### Calculated electron affinity and ionisation energy of films with (100) faces

Listed here are the electron affinity and ionisation energy of 14 films with (100) faces. Each value was computed with PBE in CP2K 2026.2. All calculations start from structures relaxed with PBEsol.

| crystal | crystal structure | film | electron affinity (eV) | ionisation energy (eV) |
|---|---|---|---|---|
| ZrTiO4(100) | C2/m | 18.2 Å | 3.785 | 7.083 |
| Zn2TeSe(100) | Pmn2_1 | 6.2 Å | 3.279 | 5.524 |
| SiGe(100) | Iba2 | 6.8 Å, H-capped | 3.707 | 4.275 |
| Si3Ge(100) | Pmn2_1 | 11.6 Å, H-capped | 3.604 | 4.575 |
| In2O3(100) | Pbcn | 8.0 Å | 4.665 | 5.864 |
| GaIn2As3(100) | Imm2 | 4.2 Å | 3.578 | 5.117 |
| AlIn2Sb2As(100) | Imm2 | 6.6 Å | 4.520 | 4.655 |
| AlPO4(100) | I-4 | 5.1 Å | 2.632 | 8.384 |
| In5SbAs2P2(100) | I-4m2 | 4.3 Å | 3.617 | 4.740 |
| CaLi2GeO4(100) | I-42m | 12.8 Å | 3.404 | 6.992 |
| RuWO4(100) | P-42_1m | 7.1 Å | 5.668 | 5.703 |
| YSc2InN4(100) | I-4m2 | 11.6 Å | 2.713 | 3.728 |
| Al3Ga2Sb5(100) | C2 | 9.7 Å | 4.035 | 4.566 |
| Sc5AlN6(100) | C2/m | 19.9 Å | 3.334 | 3.367 |

Of these crystals, RuWO4(100) has the largest electron affinity, at 5.668 eV. AlPO4(100) has the smallest electron affinity, at 2.632 eV. Knowing the electron affinity of a crystal here says little about its ionisation energy. The electron affinity of Zn2TeSe(100) (3.279 eV) is close to that of Sc5AlN6(100) (3.334 eV). The ionisation energy, though, is 5.524 eV for Zn2TeSe(100) and 3.367 eV for Sc5AlN6(100).